On the volume per atom and elastic constant C33 of crystals of space group P-6m2

The table lists the volume per atom and elastic constant C33 of 15 crystals of space group P-6m2, calculated with PBEsol in VASP.

```
crystal    volume per atom (Å³)  C33 (GPa)
ZrVC2                     12.75     549.72
NbCo6W                    11.29     546.20
W2SiB                     12.88     497.41
TiNbCo6                   11.26     476.84
Ga2CuAgO4                 11.44     464.68
ScV2BrN2                  12.66     413.48
NbAlMoC                   13.69     322.63
LuY2ScO6                  13.89     219.95
AlGaIn2S6                 20.65     152.48
Y2Se2S                    28.95     150.03
Mg2PCl                    22.43     135.86
Y2Be3As4                  21.22     106.13
Fe2AsI                    17.61      51.89
Sn2SbCl                   29.40      47.29
RbSr2AsI2                 38.16      46.72
```

On the whole, a larger volume per atom goes with a lower elastic constant C33. ZrVC2 and TiNbCo6 go against this tendency: ZrVC2 has the larger volume per atom of the two (12.75 Å³ against 11.26 Å³), yet its elastic constant C33, 549.72 GPa, is higher than that of TiNbCo6, 476.84 GPa. The mean elastic constant C33 is 68.25 GPa for the 3 crystals that contain arsenic and 331.38 GPa for the others. With 549.72 GPa, ZrVC2 has the highest elastic constant C33 of all, while the elastic constant C33 of RbSr2AsI2, 46.72 GPa, is the lowest in the table.